Calculated shear modulus, transverse speed of sound and mean nearest-neighbour distance of crystals of space group I4/mmm

Below are 10 crystals of space group I4/mmm with their shear modulus, transverse speed of sound and mean nearest-neighbour distance. All values come from r2SCAN calculations run in VASP.

| crystal | shear modulus (GPa) | transverse speed of sound (km/s) | mean nearest-neighbour distance (Å) |
|---|---|---|---|
| Sc2Al4FeGe2 | 62 | 3.77 | 2.56 |
| MoSi2 | 196 | 5.58 | 2.59 |
| ThOs2Ge2 | 84 | 2.47 | 2.63 |
| FeO | 69 | 3.39 | 2.10 |
| YSc2N3 | 146 | 5.50 | 2.23 |
| WSi2 | 207 | 4.58 | 2.59 |
| Ag2Te | 2 | 0.51 | 2.90 |
| CrSi2 | 191 | 6.09 | 2.45 |
| Al4Co2RhRu | 136 | 4.32 | 2.50 |
| Bi2SeO2 | 27 | 1.68 | 2.52 |

Of all entries, WSi2 reaches the highest shear modulus with 207 GPa, while Ag2Te stays at 2 GPa, the lowest value listed. Sorting by transverse speed of sound roughly sorts by shear modulus too: a higher transverse speed of sound mostly goes with a higher shear modulus. Sc2Al4FeGe2 and ThOs2Ge2 break the pattern. Sc2Al4FeGe2 has the higher transverse speed of sound, 3.77 km/s to 2.47 km/s, but its shear modulus is lower, 62 GPa to 84 GPa. A further case is CrSi2 against WSi2: transverse speed of sound of 6.09 km/s for CrSi2 and 4.58 km/s for WSi2, so CrSi2 has the higher transverse speed of sound, whereas the shear modulus of CrSi2 is lower (191 GPa against 207 GPa). The mean shear modulus is 198 GPa for the 3 crystals that contain silicon and 75 GPa for all others. Down the group, the shear modulus grows steadily (CrSi2 191 GPa, MoSi2 196 GPa, WSi2 207 GPa).